Surface energy and mean nearest-neighbour distance in films with (11-20) faces, calculated values

Below are 10 films with (11-20) faces. The columns give their surface energy and mean nearest-neighbour distance. These values come from PET-OMat-S calculations in UPET.

```
crystal	crystal structure	film	surface energy (J/m²)	mean nearest-neighbour distance (Å)
Cd2SeS(11-20)	R-3m	8.0 Å	0.418	2.60
Mg3P2(11-20)	P-3m1	8.3 Å	0.811	2.55
TiIn(11-20)	WC type	4.6 Å	0.938	2.77
NiAg(11-20)	WC type	8.1 Å	1.053	2.49
NbGe2(11-20)	P6_222	3.3 Å	1.374	2.56
TaSi2C3(11-20)	P3m1	9.5 Å	2.046	1.89
ZrHfVN3(11-20)	P3m1	9.5 Å	2.171	2.07
FeCoNi(11-20)	P3m1	10.0 Å	2.192	2.39
ZrNbSiB(11-20)	R3m	6.8 Å	2.213	2.32
TiTaC2(11-20)	R-3m	4.7 Å	3.439	2.15
```

- TiTaC2(11-20) has the highest surface energy in the table, at 3.439 J/m². Cd2SeS(11-20) has the lowest, at 0.418 J/m².
- Crystals with a larger mean nearest-neighbour distance mostly have a lower surface energy. This is a tendency, not a strict rule.
- ZrNbSiB(11-20) and TaSi2C3(11-20) go against this tendency. ZrNbSiB(11-20) has the larger mean nearest-neighbour distance, 2.32 Å against 1.89 Å. Yet its surface energy is higher, 2.213 J/m² against 2.046 J/m².